Calculated density of states near the Fermi level and net spin moment per atom for crystals of space group P4/mmm that contain oxygen

The table lists the density of states near the Fermi level and net spin moment per atom of 13 crystals of space group P4/mmm that contain oxygen, calculated with PBEsol in VASP.

```
crystal    DOS within 0.2 eV of the Fermi level (states/eV per atom)  net moment per atom (μB)
MgCrO2                                                         0.565                      0.52
Ca2TiCoO6                                                      0.412                      0.15
Nd2FeNiO6                                                      1.851                      0.98
La2VZnO6                                                       0.304                      0.08
SrNi3O4                                                        0.682                      0.21
Sr2IrSnO6                                                      0.397                      0.05
Ba2VBiO6                                                       0.228                      0.04
CrSO6                                                          0.534                      0.16
La2CoSiO6                                                      0.240                      0.15
MgCu3O4                                                        0.581                      0.10
TiRuBi2O6                                                      0.466                      0.05
HfRuSn2O6                                                      0.386                      0.10
TiNbPb2O6                                                      0.242                      0.01
```

As the net spin moment per atom rises, the density of states near the Fermi level mostly rises too, though not in every case. Compare La2CoSiO6 and TiRuBi2O6: La2CoSiO6 has the larger net spin moment per atom, 0.15 μB against 0.05 μB, yet its density of states near the Fermi level of 0.240 states/eV per atom is lower than the 0.466 states/eV per atom found for TiRuBi2O6.